# Crystals of space group Cc that contain nitrogen compared by band gap, mean nearest-neighbour distance and lattice parameter c

The band gap, mean nearest-neighbour distance and lattice parameter c shown here were calculated for 7 crystals of space group Cc that contain nitrogen with VASP 6.6.1 at the PBEsol level.

```
crystal,band gap (eV),mean nearest-neighbour distance (Å),c (Å)
PNO,5.0,1.5781,4.6354
SbNO,1.2,1.9519,5.2628
ScAlGaN3,3.1,1.9323,5.0775
AsNO,2.3,1.7585,4.9088
AlIn2N3,0.7,1.9806,5.8054
TiMoN2,0.0,2.1297,5.5338
Zn3AlGaN4,0.9,1.8792,5.6410
```

Lattice parameter c and band gap mostly change in opposite directions, with larger lattice parameters c going along with smaller band gaps. ScAlGaN3 and AsNO go against this. ScAlGaN3 has the larger lattice parameter c (5.0775 Å against 4.9088 Å), yet its band gap, 3.1 eV, is larger than that of AsNO, 2.3 eV. The largest lattice parameter c belongs to AlIn2N3 with 5.8054 Å, the smallest lattice parameter c to PNO with 4.6354 Å.